Computed band gap, effective electron mass and effective hole mass for crystals that contain sulfur

Below are band gap, effective electron mass and effective hole mass of 9 crystals that contain sulfur, calculated with r2SCAN using GPAW. The crystal structures used here were relaxed with PBE+D3(BJ) first. Mean atomic masses are from the formulas, not from the runs.

| crystal | structure | mean atomic mass (u) | band gap (eV) | electron mass (mₑ) | hole mass (mₑ) |
|---|---|---|---|---|---|
| HgS | P3_221 | 116.3 | 1.601 | 0.536 | 1.04 |
| Al4SeS3 | P3m1 | 35.4 | 1.598 | 0.514 | 0.58 |
| In4SeS3 | P3m1 | 79.3 | 1.056 | 0.152 | 0.29 |
| PtSnS4 | P3m1 | 73.7 | 0.949 | 0.539 | 1.06 |
| WSeS | R3m | 98.3 | 0.937 | 0.491 | 0.67 |
| MoS2 | P6_3/mmc | 53.4 | 0.868 | 0.579 | 0.68 |
| MoSeS | P6_3mc | 69.0 | 0.776 | 0.547 | 0.76 |
| MoSeS | P-3m1 | 69.0 | 0.667 | 0.577 | 0.84 |
| Hf3Se2S4 | P-3m1 | 91.3 | 0.399 | 0.547 | 0.27 |

The band gap and the effective electron mass tend to move in opposite directions: larger band gap, smaller effective electron mass. MoS2 and Hf3Se2S4 go against this: MoS2 has the larger band gap (0.868 eV vs 0.399 eV), yet its effective electron mass is larger (0.579 mₑ vs 0.547 mₑ). MoS2 has the largest effective electron mass (0.579 mₑ), In4SeS3 the smallest (0.152 mₑ).